## Calculated band gaps of crystals of space group I-4 that contain arsenic

For 6 crystals of space group I-4 that contain arsenic, we collect here the band gaps as obtained from PBEsol calculations carried out in GPAW. Before these calculations, the crystal structures had been relaxed with PBE. Unlike the other columns, the mean atomic mass is fixed by the formula and needs no calculation.

| crystal | mean atomic mass (u) | band gap (eV) |
|---|---|---|
| VInCd2As4 | 86 | 0.0 |
| AlGa4As5 | 68 | 0.5 |
| LiMnAsO4 | 29 | 1.2 |
| VZn2InAs4 | 75 | 0.0 |
| LiCdAsO4 | 37 | 2.5 |
| VInHg2As4 | 108 | 0.0 |

On the whole, the mean atomic mass is lower where the band gap is larger, although the trend is not strict. An example of an exception is provided by LiCdAsO4 and LiMnAsO4. The band gap is larger for LiCdAsO4 (2.5 eV) than for LiMnAsO4 (1.2 eV), but the mean atomic mass is higher for LiCdAsO4, at 37 u against 29 u.